The table below lists 8 crystals that contain vanadium. For each crystal it gives the product of resistivity and mean free path and Young's modulus. All values were calculated with PBEsol in the unnamed plane-wave code.

| crystal | structure | resistivity × mean free path (×10⁻¹⁶ Ω m²) | Young's modulus (GPa) |
|---|---|---|---|
| VWC2 | P-4m2 | 9.1 | 161 |
| TiVC | R3m | 8.7 | 129 |
| V2GaC | R3m | 12.7 | 330 |
| V2W | cubic Laves | 11.9 | 266 |
| VWSi4 | P4/mmm | 18.8 | 412 |
| ZrVC | R3m | 9.1 | 162 |
| NbVC | I-4m2 | 10.8 | 192 |
| ZrV2 | cubic Laves | 7.6 | 39 |

- The product of resistivity and mean free path is largest for VWSi4. Its value is 18.8 ×10⁻¹⁶ Ω m². The product of resistivity and mean free path is smallest for ZrV2. Its value is 7.6 ×10⁻¹⁶ Ω m².
- The Young's modulus and the product of resistivity and mean free path tend to move together. Where the Young's modulus is higher, the product of resistivity and mean free path is usually larger too. A few crystals may not follow this.
- Some crystals contain tungsten. There are 3 of them. On average, their product of resistivity and mean free path is 13.3 ×10⁻¹⁶ Ω m². For the others, the average is 9.8 ×10⁻¹⁶ Ω m².